Computed volume per atom, maximum atomic spin moment, degree of spin polarisation near the Fermi level and density of states near the Fermi level in crystals that contain cobalt

In this table you will find 7 crystals that contain cobalt. I computed their volume per atom, maximum atomic spin moment, degree of spin polarisation near the Fermi level and density of states near the Fermi level with RPBE, running SIESTA 5.4.2. The densities I get from RPBE are usually slightly too low, because the volumes come out slightly larger than measured.

```
crystal,volume per atom (Å³),max. spin moment of an atom (μB),degree of spin polarisation (%),DOS within 0.2 eV of the Fermi level (states/eV per atom)
Zr3CoPd2Ge3 (Amm2),17.357,0.686,27.4,0.61
LaCo5 (P6/mmm),14.881,1.510,80.2,1.64
CoPd4PtSi3 (Pm),14.403,1.229,52.1,0.44
CoPt (CsCl type),14.155,2.019,88.3,1.68
Co4AgRh (P-6),13.195,1.819,68.3,0.87
Co2Si (antifluorite),12.560,0.436,54.4,1.43
Co3Cu (Cmmm),11.501,1.724,73.1,1.20
```

The degree of spin polarisation near the Fermi level ranges from 27.4 % for Zr3CoPd2Ge3 up to 88.3 % for CoPt. On the whole, crystals with a higher density of states near the Fermi level also have a higher degree of spin polarisation near the Fermi level, though the rule is not strict. I would point to Zr3CoPd2Ge3 and CoPd4PtSi3 as a case that goes against this. Although Zr3CoPd2Ge3 has the higher density of states near the Fermi level (0.61 states/eV per atom, compared with 0.44 states/eV per atom), its degree of spin polarisation near the Fermi level (27.4 %) is lower than that of CoPd4PtSi3 (52.1 %).